The following table gives the effective hole mass and band gap of 10 crystals of space group P3m1 that contain nitrogen, as calculated in VASP with r2SCAN. All calculations used structures that had been relaxed beforehand with PBEsol. No calculation was needed for the mean atomic mass, since it follows from the formula.

| crystal | hole mass (mₑ) | band gap (eV) | mean atomic mass (u) |
|---|---|---|---|
| AlBN2 | 0.81 | 4.74 | 16.5 |
| B2PN | 0.30 | 0.46 | 16.7 |
| AlB3P2N2 | 0.37 | 1.18 | 18.7 |
| ScAl5N6 | 1.48 | 3.45 | 22.0 |
| Al5InN6 | 0.81 | 1.87 | 27.8 |
| InBN2 | 0.44 | 1.12 | 38.4 |
| Sc2AsN | 4.73 | 1.27 | 44.7 |
| YAlInN3 | 0.73 | 2.06 | 45.5 |
| ScGaAsN | 0.23 | 0.79 | 50.9 |
| Y2AsN | 1.37 | 1.55 | 66.7 |

In most cases, a larger band gap goes together with a larger effective hole mass. Compare AlBN2 and Sc2AsN: the band gap is larger for AlBN2 (4.74 eV as opposed to 1.27 eV), yet the effective hole mass of AlBN2 is smaller, at 0.81 mₑ against 4.73 mₑ.

In the comparison of YAlInN3 with Y2AsN, the tendency is broken as well. The band gap is 2.06 eV for YAlInN3 and 1.55 eV for Y2AsN, so YAlInN3 has the larger band gap. The effective hole mass of YAlInN3 is still smaller, with 0.73 mₑ against 1.37 mₑ. Taking the 3 crystals that contain scandium as one group, their mean effective hole mass is 2.15 mₑ. The remaining crystals have a mean of 0.69 mₑ.